We collect here the mean nearest-neighbour distance and effective hole mass of 10 sheets that contain selenium. Each value was computed with LDA using CP2K.

| crystal | form | mean nearest-neighbour distance (Å) | hole mass (mₑ) |
|---|---|---|---|
| Ge4TeSe3 | single layer | 2.535 | 0.1 |
| Sc2TeSeS | single layer | 2.606 | 0.2 |
| Sn3Se4S2 | single layer | 2.616 | 0.4 |
| SiSeS | single layer | 2.354 | 0.4 |
| Mo2SeS3 | 2 layers | 2.403 | 0.9 |
| SnSeS | 5 layers | 2.614 | 1.1 |
| GaInSe2 | 4 layers | 2.538 | 1.4 |
| In2SeS | single layer | 2.562 | 3.1 |
| GaSe | single layer | 2.419 | 3.1 |
| Ga2SeS | 4 layers | 2.378 | 3.7 |

At 2.616 Å, the mean nearest-neighbour distance of Sn3Se4S2 is the largest in the set. At 2.354 Å, that of SiSeS is the smallest. The mean nearest-neighbour distance and the effective hole mass do not appear to be related in any clear way in these data.